This brief covers 19 selenium interstitials in crystals that contain selenium. For each, it gives defect formation energy and maximum shift of a host atom. The values come from MACE-MPA-0 calculations run in MACE.

```json
[
  {"crystal": "Y4TeSe2", "crystal structure": "R-3m", "defect": "Se interstitial, cell of 29 atoms", "defect formation energy (eV)": -3.01, "max. shift of a host atom (Å)": 0.15},
  {"crystal": "GaCu2BSe4", "crystal structure": "I-4", "defect": "Se interstitial, cell of 33 atoms", "defect formation energy (eV)": 2.24, "max. shift of a host atom (Å)": 0.83},
  {"crystal": "Tl3AsSe3", "crystal structure": "R3m", "defect": "Se interstitial, cell of 29 atoms", "defect formation energy (eV)": 0.58, "max. shift of a host atom (Å)": 0.89},
  {"crystal": "GaCuSeS", "crystal structure": "I2_12_12_1", "defect": "Se interstitial, cell of 33 atoms", "defect formation energy (eV)": 2.41, "max. shift of a host atom (Å)": 0.89},
  {"crystal": "Zn2SeS", "crystal structure": "Cm", "defect": "Se interstitial, cell of 25 atoms", "defect formation energy (eV)": 2.36, "max. shift of a host atom (Å)": 1.04},
  {"crystal": "MgZnSe2", "crystal structure": "R-3m", "defect": "Se interstitial, cell of 29 atoms", "defect formation energy (eV)": 1.92, "max. shift of a host atom (Å)": 1.08},
  {"crystal": "Pb4Se3S", "crystal structure": "P4/mmm", "defect": "Se interstitial, cell of 33 atoms", "defect formation energy (eV)": 1.32, "max. shift of a host atom (Å)": 1.12},
  {"crystal": "Zn2TeSe", "crystal structure": "P3m1", "defect": "Se interstitial, +3% biaxial strain in the (0001) plane, cell of 37 atoms", "defect formation energy (eV)": 1.68, "max. shift of a host atom (Å)": 1.13},
  {"crystal": "BeSe", "crystal structure": "zinc blende", "defect": "Se interstitial, cell of 33 atoms", "defect formation energy (eV)": 5.54, "max. shift of a host atom (Å)": 1.14},
  {"crystal": "BaSc2Se4O12", "crystal structure": "P-1", "defect": "Se interstitial, cell of 39 atoms", "defect formation energy (eV)": 2.17, "max. shift of a host atom (Å)": 1.21},
  {"crystal": "LiGaSe2", "crystal structure": "R3m", "defect": "Se interstitial, cell of 29 atoms", "defect formation energy (eV)": 1.04, "max. shift of a host atom (Å)": 1.22},
  {"crystal": "MgSc2Se4", "crystal structure": "spinel", "defect": "Se interstitial, cell of 29 atoms", "defect formation energy (eV)": 0.99, "max. shift of a host atom (Å)": 1.24},
  {"crystal": "InCuSe2", "crystal structure": "P-4m2", "defect": "Se interstitial, cell of 33 atoms", "defect formation energy (eV)": 1.32, "max. shift of a host atom (Å)": 1.27},
  {"crystal": "Zn3Cd3SeS5", "crystal structure": "Cm", "defect": "Se interstitial, cell of 25 atoms", "defect formation energy (eV)": 1.49, "max. shift of a host atom (Å)": 1.28},
  {"crystal": "Zn4CdSe4S", "crystal structure": "R3m", "defect": "Se interstitial, cell of 31 atoms", "defect formation energy (eV)": 1.52, "max. shift of a host atom (Å)": 1.32},
  {"crystal": "Zn6SeS5", "crystal structure": "P3m1", "defect": "Se interstitial, cell of 37 atoms", "defect formation energy (eV)": 2.46, "max. shift of a host atom (Å)": 1.36},
  {"crystal": "FeSe2", "crystal structure": "Pnnm", "defect": "Se interstitial, cell of 25 atoms", "defect formation energy (eV)": 3.62, "max. shift of a host atom (Å)": 1.73},
  {"crystal": "TiSe", "crystal structure": "Pnma", "defect": "Se interstitial, cell of 33 atoms", "defect formation energy (eV)": 5.37, "max. shift of a host atom (Å)": 1.99},
  {"crystal": "CdSnTeSe", "crystal structure": "R3m", "defect": "Se interstitial, cell of 29 atoms", "defect formation energy (eV)": 0.98, "max. shift of a host atom (Å)": 2.10}
]
```

The largest maximum shift of a host atom belongs to the Se interstitial in CdSnTeSe, at 2.10 Å. The smallest belongs to the Se interstitial in Y4TeSe2, at 0.15 Å. There is no clear pattern between the defect formation energy and the maximum shift of a host atom in this data. The Se interstitial in MgSc2Se4 and the Se interstitial in CdSnTeSe match closely in defect formation energy (0.99 eV, 0.98 eV). They part clearly in maximum shift of a host atom (1.24 Å, 2.10 Å). A mean maximum shift of a host atom of 1.57 Å holds for the 3 crystals that contain cadmium. The remaining ones average 1.14 Å. All defects are in the neutral state. Energies are given for exchange of atoms with the pure elements.